This table covers 8 films with (010) faces. For each one it gives the band gap, mean nearest-neighbour distance and surface energy. We calculated these with PBEsol, using VASP.

\begin{tabular}{lrrrrr}
\hline
crystal & crystal structure & film & band gap (eV) & mean nearest-neighbour distance (Å) & surface energy (J/m²) \\
\hline
Al3CoNiCu(010) & Amm2 & 4.1 Å & 0.00 & 2.4583 & 1.8 \\
VRuO4(010) & P2\_1/c & 7.2 Å & 0.00 & 1.8388 & 1.3 \\
HfTi3N2(010) & Amm2 & 3.5 Å & 0.00 & 2.0379 & 2.4 \\
ZrHf3CN(010) & Amm2 & 11.3 Å & 0.00 & 2.2151 & 2.3 \\
Ga6As5P(010) & Cm & 6.0 Å & 0.19 & 2.4100 & 0.7 \\
Al4Sb3As(010) & Cm & 10.7 Å & 0.46 & 2.5538 & 0.6 \\
Al2PN(010) & Cm & 5.2 Å & 1.66 & 1.9595 & 1.3 \\
TaVO5(010) & P2\_1/m & 5.6 Å & 2.06 & 1.7756 & 0.6 \\
\hline
\end{tabular}

The surface energy and the band gap tend to move in opposite directions. A crystal with a higher surface energy usually has a smaller band gap. Al2PN(010) does not fit the trend when compared with Ga6As5P(010). It has the higher surface energy of the two (1.3 J/m² and 0.7 J/m²). However, its band gap is larger (1.66 eV and 0.19 eV).